We start from 12 crystals that contain chlorine. For each of them the table gives the Young's modulus and transverse speed of sound, calculated at the PET-OMAD-S+D3(BJ) level with UPET.

\begin{tabular}{lrr}
\hline
crystal & Young's modulus (GPa) & transverse speed of sound (km/s) \\
\hline
NaLiCl2 (P4/mmm) & 52.4 & 3.055 \\
SrCl2 (fluorite) & 43.1 & 2.214 \\
CaCl2 (fluorite) & 41.7 & 2.426 \\
Mg3Bi2S2Cl8 (C2/m) & 37.9 & 1.883 \\
CsRbAgSbCl6 (F-43m) & 30.9 & 1.719 \\
Cu4Br3Cl (P-43m) & 27.5 & 1.330 \\
Mg4AsBr3Cl2 (P-62m) & 27.4 & 1.772 \\
Cu2BrCl (P-4m2) & 27.2 & 1.352 \\
Cu4BrCl3 (P-43m) & 24.4 & 1.312 \\
Cs4Pb4BrCl11 (Pm) & 24.3 & 1.377 \\
BaCl2 (fluorite) & 22.3 & 1.457 \\
CuCl (zinc blende) & 20.2 & 1.230 \\
\hline
\end{tabular}

The Young's modulus is highest for NaLiCl2, at 52.4 GPa, and lowest for CuCl, at 20.2 GPa. In most cases, the crystal with the higher transverse speed of sound also has the higher Young's modulus. The tendency does not hold for BaCl2 and Cu4Br3Cl. The transverse speed of sound of BaCl2 is higher, 1.457 km/s against 1.330 km/s, but its Young's modulus, 22.3 GPa, is lower than that of Cu4Br3Cl, 27.5 GPa. Among the crystals that contain copper, 4 in number, the Young's modulus averages 24.8 GPa. The other crystals average 35.0 GPa.